Computed effective electron mass, volume per atom, elastic constant C13 and longitudinal speed of sound, crystals of space group P-3m1

I used the unnamed code with PBE to calculate the effective electron mass, volume per atom, elastic constant C13 and longitudinal speed of sound of the 19 crystals of space group P-3m1 in this table.

\begin{tabular}{lrrrr}
\hline
crystal & electron mass (mₑ) & volume per atom (Å³) & C13 (GPa) & longitudinal speed of sound (km/s) \\
\hline
ScInCu2O4 & 0.5 & 13.607 & 94.7 & 5.9 \\
YScAl2O6 & 0.4 & 11.291 & 142.0 & 8.5 \\
AlInCu2O4 & 0.5 & 12.191 & 97.3 & 6.0 \\
Mg2SnSe3 & 0.3 & 23.373 & 38.0 & 4.5 \\
ScGaAu2S4 & 0.2 & 22.012 & 51.3 & 3.9 \\
ScAlCu2O4 & 0.6 & 11.648 & 94.8 & 6.9 \\
GaInCu2O4 & 0.5 & 12.799 & 95.5 & 5.5 \\
V2In4O7 & 0.8 & 18.366 & 14.8 & 3.1 \\
YIn2N3 & 0.1 & 13.598 & 80.3 & 6.0 \\
YGa2N3 & 0.3 & 11.421 & 81.6 & 6.4 \\
SnSiO4 & 0.4 & 22.324 & 75.2 & 7.0 \\
Sr3MgNb2O9 & 0.7 & 13.160 & 78.9 & 6.8 \\
AlGaCu2O4 & 0.5 & 10.803 & 89.5 & 6.7 \\
CsScMo2O8 & 1.2 & 20.959 & 9.6 & 3.6 \\
La2YAl3O9 & 0.5 & 10.808 & 94.3 & 7.6 \\
BaSr2Ti3O9 & 0.6 & 12.466 & 92.3 & 7.6 \\
ScGaCu2O4 & 0.5 & 12.224 & 94.5 & 6.3 \\
MgPb2Te2Se & 0.2 & 30.663 & 32.1 & 3.3 \\
LaYAl2O6 & 0.4 & 12.879 & 136.7 & 6.9 \\
\hline
\end{tabular}

Sorting by volume per atom roughly reverses the order by elastic constant C13, since larger volumes per atom tend to come with lower elastic constants C13. An exception is LaYAl2O6: its volume per atom is larger than that of AlGaCu2O4 (12.879 Å³ against 10.803 Å³), yet its elastic constant C13 is higher (136.7 GPa against 89.5 GPa). Likewise, ScInCu2O4 does not follow the trend when set against YGa2N3: with 13.607 Å³ its volume per atom is larger than the 11.421 Å³ of YGa2N3, and still its elastic constant C13 is higher (94.7 GPa vs. 81.6 GPa). Replacing one element by the next in its group gives ScAlCu2O4 94.8 GPa, ScGaCu2O4 94.5 GPa, ScInCu2O4 94.7 GPa, so the elastic constant C13 does not move steadily either way.